The 13 crystals with the cubic perovskite structure in the following table are characterised by their density, minimum direct gap, minimum optical phonon frequency and lattice parameter a, each value being the result of a calculation with PBE in VASP 6.6.1.

```json
[
  {"crystal": "SiPbO3", "density (g/cm³)": 8.94, "minimum direct gap (eV)": 3.3, "min. optical phonon at Γ (cm⁻¹)": 114, "a (Å)": 3.7471},
  {"crystal": "PbTiO3", "density (g/cm³)": 8.05, "minimum direct gap (eV)": 1.6, "min. optical phonon at Γ (cm⁻¹)": -184, "a (Å)": 3.9687},
  {"crystal": "CsHgF3", "density (g/cm³)": 6.36, "minimum direct gap (eV)": 2.4, "min. optical phonon at Γ (cm⁻¹)": 56, "a (Å)": 4.6727},
  {"crystal": "SnSiO3", "density (g/cm³)": 6.33, "minimum direct gap (eV)": 2.2, "min. optical phonon at Γ (cm⁻¹)": -79, "a (Å)": 3.7113},
  {"crystal": "CsCdF3", "density (g/cm³)": 5.29, "minimum direct gap (eV)": 4.1, "min. optical phonon at Γ (cm⁻¹)": 75, "a (Å)": 4.5613},
  {"crystal": "TlCdCl3", "density (g/cm³)": 4.84, "minimum direct gap (eV)": 2.5, "min. optical phonon at Γ (cm⁻¹)": -34, "a (Å)": 5.2549},
  {"crystal": "CsMgF3", "density (g/cm³)": 4.64, "minimum direct gap (eV)": 6.7, "min. optical phonon at Γ (cm⁻¹)": 144, "a (Å)": 4.2474},
  {"crystal": "RbCdF3", "density (g/cm³)": 4.64, "minimum direct gap (eV)": 4.4, "min. optical phonon at Γ (cm⁻¹)": 56, "a (Å)": 4.5027},
  {"crystal": "RbMgF3", "density (g/cm³)": 3.95, "minimum direct gap (eV)": 7.1, "min. optical phonon at Γ (cm⁻¹)": 140, "a (Å)": 4.1227},
  {"crystal": "CsCaBr3", "density (g/cm³)": 3.57, "minimum direct gap (eV)": 4.6, "min. optical phonon at Γ (cm⁻¹)": 31, "a (Å)": 5.7704},
  {"crystal": "RbCdCl3", "density (g/cm³)": 3.43, "minimum direct gap (eV)": 2.3, "min. optical phonon at Γ (cm⁻¹)": 36, "a (Å)": 5.2822},
  {"crystal": "KMgF3", "density (g/cm³)": 3.02, "minimum direct gap (eV)": 7.3, "min. optical phonon at Γ (cm⁻¹)": 144, "a (Å)": 4.0462},
  {"crystal": "NaMgF3", "density (g/cm³)": 2.82, "minimum direct gap (eV)": 6.4, "min. optical phonon at Γ (cm⁻¹)": -49, "a (Å)": 3.9445}
]
```

The minimum direct gap broadly follows the minimum optical phonon frequency, so that crystals whose minimum optical phonon frequency is higher tend to have a minimum direct gap that is larger too. The tendency does not hold everywhere. Compared with NaMgF3, CsHgF3 has the higher minimum optical phonon frequency (56 cm⁻¹ against -49 cm⁻¹) but a minimum direct gap that is smaller, 2.4 eV against 6.4 eV. The comparison of SiPbO3 with CsCaBr3 also runs against the trend. With a minimum optical phonon frequency of 114 cm⁻¹, SiPbO3 exceeds the 31 cm⁻¹ of CsCaBr3 and thus has the higher minimum optical phonon frequency, but its minimum direct gap (3.3 eV) is smaller than the value of 4.6 eV obtained for CsCaBr3. Measured volumes are usually a little smaller than those from PBE, so densities from PBE tend to be slightly too low. Negative values in the phonon table are to be read as imaginary frequencies, which signal that the structure in this form does not correspond to a stable arrangement.